## A comparison of minimum direct gaps among crystals of space group Pm

This screening covered 8 crystals of space group Pm. Their minimum direct gaps were computed with PBE0@PBE in GPAW and are collected in the table. Before these calculations, all structures were relaxed with a different method, PBEsol. Mean atomic masses were not computed in this study but derived from the formulas.

```
crystal    minimum direct gap (eV)  mean atomic mass (u)
Al3GaO6                       5.48                    25
Rb2TaNbO6                     5.00                    54
Na2TaNbO6                     4.89                    42
TaNbBi2O8                     4.75                    68
K2TaNbO6                      4.73                    45
Sr2TeSeO6                     4.72                    48
ZrSi2N4                       4.34                    29
Al3InN4                       4.01                    31
```

Set against the minimum direct gap, the mean atomic mass of these crystals shows no evident trend. Although the minimum direct gap of TaNbBi2O8 (4.75 eV) is close to that of Sr2TeSeO6 (4.72 eV), their mean atomic mass differs clearly, at 68 u and 48 u.

Of all the crystals in the table, Al3GaO6 has the largest minimum direct gap (5.48 eV) and Al3InN4 has the smallest minimum direct gap (4.01 eV). Along Na2TaNbO6 4.89 eV, K2TaNbO6 4.73 eV, Rb2TaNbO6 5.00 eV, where one element moves down its group, the minimum direct gap does not change in one direction.